### Effective electron mass and minimum direct gap for a set of crystals of space group Cm

For each of 14 crystals of space group Cm, effective electron mass and minimum direct gap are given. These were obtained with GLLB-SC, run in GPAW. The geometries used here come from an earlier relaxation with PBE+D3(BJ).

```
crystal	electron mass (mₑ)	minimum direct gap (eV)
Bi3SbTe4Se2	0.127	0.67
GaInTeSe	0.138	0.76
Bi2Sb2Te4SeS	0.166	0.69
Ga2TeSe	0.221	1.30
As4Se3S3	0.274	1.45
As4P3Br3	0.293	0.86
Sb4Te4SeS	0.311	0.48
Ga4N3Cl3	0.318	3.93
PtSn2Se4S2	0.351	1.21
W3Se2S4	0.540	1.82
W4TeS7	0.553	1.90
Cd3HgBr3Cl5	0.570	4.08
Mo4Te3S5	0.607	1.19
MgPbBr2Cl2	1.223	5.62
```

At 1.223 mₑ, the effective electron mass of MgPbBr2Cl2 is the largest in the table. The smallest is that of Bi3SbTe4Se2, at 0.127 mₑ. A larger minimum direct gap mostly goes with a larger effective electron mass here. Against this trend, the effective electron mass of Ga4N3Cl3 (0.318 mₑ) is smaller than that of Mo4Te3S5 (0.607 mₑ), even though the minimum direct gap of Ga4N3Cl3 (3.93 eV) is larger than that of Mo4Te3S5 (1.19 eV). A further exception is found for GaInTeSe and Sb4Te4SeS: GaInTeSe has the larger minimum direct gap (0.76 eV against 0.48 eV), yet its effective electron mass is smaller than that of Sb4Te4SeS (0.138 mₑ against 0.311 mₑ). The 3 crystals that contain chlorine have a mean effective electron mass of 0.704 mₑ, the others a mean of 0.326 mₑ.